Crystals of three elements: minimum direct gap and effective hole mass

The table below lists the minimum direct gap and effective hole mass of 11 crystals of three elements, calculated with r2SCAN+rVV10 in VASP 6.6.1. Before these calculations, the structures were relaxed with a different method, r2SCAN+D3(BJ).

```
crystal          minimum direct gap (eV)  hole mass (mₑ)
SnSeS (C2/m)                       1.387            0.49
ZrSeS (C2/m)                       0.744            0.45
Mo4Se7S (Cm)                       1.473            0.88
Al8Se5S3 (Cm)                      1.714            0.58
Ge3As2P (C2/m)                     0.755            0.31
SbPO4 (P2_1/m)                     4.963            0.92
In8Se5S3 (Cm)                      0.998            0.27
W2SeS3 (Pm)                        1.743            0.69
Ga8Se5S3 (Cm)                      1.679            0.38
Mo4Se3S5 (Cm)                      1.471            0.80
Si3GeO8 (I-42m)                    4.911            2.49
```

The effective hole mass and the minimum direct gap broadly rise together. Crystals with a larger effective hole mass mostly also have a larger minimum direct gap. An exception is SnSeS: its effective hole mass (0.49 mₑ) is larger than that of Ga8Se5S3 (0.38 mₑ), yet its minimum direct gap (1.387 eV) is smaller than that of Ga8Se5S3 (1.679 eV). The largest effective hole mass in the table belongs to Si3GeO8 (2.49 mₑ), and the smallest to In8Se5S3 (0.27 mₑ).